# Volume per atom and minimum direct gap of crystals of space group P3m1

We calculate the volume per atom and minimum direct gap of 20 crystals of space group P3m1. We use r2SCAN+rVV10 and run the calculations in VASP 6.6.1. The table below shows the results. The mean atomic mass is not a calculated result. It follows from the formula alone.

| crystal | mean atomic mass (u) | volume per atom (Å³) | minimum direct gap (eV) |
|---|---|---|---|
| Al2GaSbP2 | 51 | 23.0 | 0.260 |
| W2Mo2Te5Se3 | 120 | 23.8 | 0.775 |
| ScGeBi3Te7 | 136 | 32.6 | 1.051 |
| GeS | 52 | 23.6 | 2.087 |
| SiPbP2 | 74 | 26.0 | 1.246 |
| In4Se3S | 91 | 28.8 | 0.914 |
| Hf2Se3S | 104 | 24.4 | 1.602 |
| WMo2Te4Se2 | 116 | 24.7 | 0.607 |
| AlGa2P3 | 43 | 20.2 | 2.382 |
| WMoTeSe3 | 107 | 21.9 | 1.309 |
| Mo2TeS3 | 69 | 19.7 | 0.901 |
| Al3P2N | 26 | 16.8 | 0.556 |
| Ga4TeSe2S | 75 | 25.2 | 1.032 |
| SnAsBr | 91 | 28.5 | 1.110 |
| Hf3Se5S | 107 | 24.7 | 1.585 |
| CaAlSiH | 24 | 17.3 | 1.452 |
| GaAlN2 | 31 | 10.9 | 3.377 |
| AlBBiAs | 80 | 21.9 | 0.189 |
| W2MoTe6 | 137 | 26.0 | 0.994 |
| Mo2Te3Se | 109 | 24.4 | 0.847 |

The volume per atom of ScGeBi3Te7 is 32.6 Å³. This is the largest value here. The smallest value belongs to GaAlN2, at 10.9 Å³. The mean atomic mass and the volume per atom tend to rise together. A higher mean atomic mass usually goes with a larger volume per atom. An exception is W2Mo2Te5Se3 against SiPbP2. Its mean atomic mass is higher (120 u against 74 u), yet its volume per atom is smaller (23.8 Å³ against 26.0 Å³). Group the crystals. Those that contain aluminium (6 of them) average 18.4 Å³ in volume per atom. The remaining ones average 25.3 Å³. Keep in mind that calculations of this kind cannot tell us whether every crystal here can be made. Some are only known on paper.